Given below are densities of states near the Fermi level of 6 crystals of space group R-3m that contain tungsten, as calculated with revPBE using SIESTA. The geometries used here come from an earlier relaxation with PBEsol. The mean atomic mass is given by the chemical formula alone and was not calculated.

| crystal | mean atomic mass (u) | DOS within 0.2 eV of the Fermi level (states/eV per atom) |
|---|---|---|
| Hf2VMn4W | 101.44 | 0.554 |
| Zr2VMn4W | 79.62 | 0.625 |
| VMn4Cr2W | 69.82 | 1.295 |
| Ti2VMn4W | 68.78 | 0.544 |
| ZrTi2WC4 | 52.36 | 0.272 |
| Ti3WC4 | 46.94 | 0.264 |

At 1.295 states/eV per atom, the density of states near the Fermi level of VMn4Cr2W is the highest in the table. The lowest is that of Ti3WC4, at 0.264 states/eV per atom. A tendency is seen: as the density of states near the Fermi level rises, the mean atomic mass mostly rises with it. Compare VMn4Cr2W (density of states near the Fermi level 1.295 states/eV per atom, mean atomic mass 69.82 u) with Hf2VMn4W (density of states near the Fermi level 0.554 states/eV per atom, mean atomic mass 101.44 u). VMn4Cr2W has the higher density of states near the Fermi level, yet the lower mean atomic mass.